Calculated density, density of states near the Fermi level and volume per atom for crystals that contain germanium

We calculated density, density of states near the Fermi level and volume per atom for 10 crystals that contain germanium. The method was rev-vdW-DF2, and the program was VASP 6.6.1.

\begin{tabular}{lrrrr}
\hline
crystal & structure & density (g/cm³) & DOS within 0.2 eV of the Fermi level (states/eV per atom) & volume per atom (Å³) \\
\hline
GeTe & P3m1 & 5.465 & 0.1 & 30.42 \\
SiGe2Sn & R3m & 4.720 & 0.1 & 25.69 \\
GePb3C2 & Imm2 & 8.642 & 0.2 & 23.00 \\
PtGe3Se2S2 & Imm2 & 6.708 & 0.3 & 19.65 \\
Al2CuGeS5 & P3m1 & 3.684 & 0.4 & 17.55 \\
ZrSi4Ge3C2 & R3m & 4.515 & 0.4 & 16.38 \\
Au4GeC2 & R3m & 13.114 & 0.4 & 16.00 \\
V2GeSnC2 & P3m1 & 5.581 & 0.8 & 15.73 \\
Si2GeSnC2 & P3m1 & 4.899 & 0.3 & 15.34 \\
Cu2GeSnO6 & Pmm2 & 5.602 & 0.5 & 12.29 \\
\hline
\end{tabular}

Consider Au4GeC2 and V2GeSnC2. Their volume per atom is almost equal, at 16.00 Å³ and 15.73 Å³. Their density of states near the Fermi level is not, at 0.4 states/eV per atom and 0.8 states/eV per atom. The volume per atom and the density of states near the Fermi level tend to move in opposite directions. One exception involves Al2CuGeS5 and Si2GeSnC2. Of the two, Al2CuGeS5 has the larger volume per atom, 17.55 Å³ to 15.34 Å³. Its density of states near the Fermi level, at 0.4 states/eV per atom, is higher than the 0.3 states/eV per atom of Si2GeSnC2.